## Basal-plane lattice thermal conductivity at 300 K, volume per atom, refractive index and elastic constant C11 for a set of crystals that contain gallium

The table below lists the basal-plane lattice thermal conductivity at 300 K, volume per atom, refractive index and elastic constant C11 of 13 crystals that contain gallium. All values were calculated with PBEsol in VASP 6.6.1.

| crystal | structure | basal-plane lattice thermal conductivity at 300 K (W/(m K)) | volume per atom (Å³) | long-wavelength refractive index | C11 (GPa) |
|---|---|---|---|---|---|
| Ga2HgS4 | I-4 | 3.03 | 22.197 | 2.628 | 59.3 |
| Al2GaAs2P | P3m1 | 35.35 | 22.003 | 3.208 | 141.7 |
| ZnGa2S4 | I-4 | 11.46 | 20.362 | 2.501 | 71.0 |
| AlGa4P5 | R3m | 59.83 | 20.160 | 3.187 | 163.6 |
| Zn2GaCuS4 | I-42m | 19.55 | 18.760 | 2.680 | 112.4 |
| Sc2AlGaN4 | I-4 | 32.47 | 12.514 | 2.497 | 219.4 |
| Y2ScGaN4 | R-3m | 5.02 | 12.263 | 3.223 | 333.9 |
| Al2GaInN4 | P-42m | 91.10 | 11.825 | 2.386 | 254.4 |
| Al2Ga3InN6 | P-4m2 | 85.03 | 11.674 | 2.432 | 344.5 |
| ScAl2GaN4 | I-4 | 48.43 | 11.587 | 2.388 | 244.8 |
| AlGa2N3 | P3m1 | 145.31 | 11.063 | 2.324 | 375.8 |
| GaAl3N4 | P-4m2 | 139.12 | 10.699 | 2.213 | 393.1 |
| Sc2GaN3 | P-3m1 | 12.01 | 10.595 | 3.126 | 421.3 |

Crystals with a higher basal-plane lattice thermal conductivity at 300 K mostly have a lower refractive index, though this is a tendency and not a strict rule. The trend does not hold for Al2GaAs2P and Ga2HgS4. The basal-plane lattice thermal conductivity at 300 K is 35.35 W/(m K) for Al2GaAs2P and 3.03 W/(m K) for Ga2HgS4, while the refractive index is 3.208 and 2.628 respectively, so the refractive index of Al2GaAs2P is higher. The basal-plane lattice thermal conductivity at 300 K ranges from 3.03 W/(m K) for Ga2HgS4 to 145.31 W/(m K) for AlGa2N3. The 8 crystals that contain aluminium have a mean basal-plane lattice thermal conductivity at 300 K of 79.58 W/(m K), compared with 10.21 W/(m K) for the others.